Density, volume per atom and band gap of crystals of space group C2/c

For 10 crystals of space group C2/c, the following table gives the density, volume per atom and band gap as calculated with r2SCAN in VASP 6.6.1.

```
crystal  density (g/cm³)  volume per atom (Å³)  band gap (eV)
LaNbSe4             5.64                26.877           0.28
LaNbS4              4.23                23.575           0.79
LiNbSe3             5.04                22.209           0.00
Ag2Au              13.14                17.391           0.00
AuPt2              20.28                16.028           0.00
LaNbO4              5.88                13.930           4.26
TiSi2O6             3.16                11.664           3.86
Ta3WC4             14.66                10.971           0.00
Mn2CrO4             4.94                10.848           0.76
Co4B3               7.87                 8.081           0.00
```

LaNbO4 4.26 eV, LaNbS4 0.79 eV, LaNbSe4 0.28 eV: along this series, where one element moves down its group, the band gap falls at every step. A higher density mostly goes with a smaller band gap in this table, although the trend is not strict.

Not every crystal fits, though. LaNbO4 has a higher density than Mn2CrO4 (5.88 g/cm³ against 4.94 g/cm³), yet a larger band gap (4.26 eV against 0.76 eV). The 3 crystals that contain oxygen have a mean band gap of 2.96 eV. The others average 0.15 eV.